### Films with (100) faces and their surface energy, work function and density of states near the Fermi level

This table covers surface energy, work function and density of states near the Fermi level for 12 films with (100) faces. The numbers come from calculations. They were run in Quantum ESPRESSO 7.5 with PBE.

| crystal | crystal structure | film | surface energy (J/m²) | work function (eV) | DOS within 0.2 eV of the Fermi level (states/eV per atom) |
|---|---|---|---|---|---|
| LaZn2InAs(100) | P4/nmm | 4.7 Å | 0.51 | 4.12 | 0.521 |
| Mg4ZnPd(100) | C2/m | 15.2 Å | 0.70 | 3.24 | 0.314 |
| LiNiP(100) | P4/nmm | 3.7 Å | 0.85 | 4.29 | 0.493 |
| MgZr2TiBi2(100) | Immm | 4.2 Å | 0.94 | 3.56 | 1.222 |
| Li9Al4(100) | P-1 | 13.0 Å | 0.95 | 3.68 | 0.408 |
| LaIrSi3(100) | I4mm | 8.6 Å | 1.22 | 4.03 | 0.477 |
| TaIrSi2(100) | Pmn2_1 | 6.2 Å | 1.31 | 4.60 | 0.640 |
| PtSi(100) | Pnma | 8.5 Å | 1.47 | 4.94 | 0.360 |
| YSi(100) | Cmcm | 4.3 Å | 1.55 | 3.62 | 0.663 |
| HfTiN2(100) | P4/nmm | 7.8 Å | 2.57 | 3.53 | 0.546 |
| Fe2Co(100) | Fmmm | 4.3 Å | 2.58 | 3.86 | 1.343 |
| TiCo2MoSi2(100) | Pmn2_1 | 3.6 Å | 2.60 | 4.55 | 1.219 |

There is no clear trend between the work function and the surface energy. High and low values are mixed. A similar work function does not mean a similar surface energy. TaIrSi2(100) has 4.60 eV and TiCo2MoSi2(100) has 4.55 eV. Yet their surface energy values are 1.31 J/m² and 2.60 J/m².